## Computed volume per atom, lattice parameter c and band gap in crystals of space group R3c

For 6 crystals of space group R3c I calculated the volume per atom, lattice parameter c and band gap with PBE+D3(BJ), using VASP, and the following table sets out the results.

\begin{tabular}{lrrr}
\hline
crystal & volume per atom (Å³) & c (Å) & band gap (eV) \\
\hline
AlGaO3 & 9.206 & 13.24 & 3.80 \\
AlBiO3 & 11.085 & 13.27 & 2.83 \\
GaBiO3 & 12.248 & 13.74 & 3.08 \\
AlGaS3 & 17.498 & 16.42 & 1.66 \\
GaInS3 & 20.044 & 17.04 & 0.37 \\
ZnSnS3 & 20.004 & 17.12 & 0.49 \\
\hline
\end{tabular}

If I compare two crystals from the table, the one with the larger volume per atom more often than not has the smaller band gap. Not every pair fits. For GaBiO3 and AlBiO3 the volume per atom is 12.248 Å³ and 11.085 Å³, the band gap 3.08 eV and 2.83 eV, so GaBiO3 has the larger band gap in spite of its larger volume per atom. I find the largest band gap for AlGaO3, at 3.80 eV, and the smallest for GaInS3, at 0.37 eV. The mean band gap is 0.84 eV for the 3 crystals that contain sulfur and 3.24 eV for all others.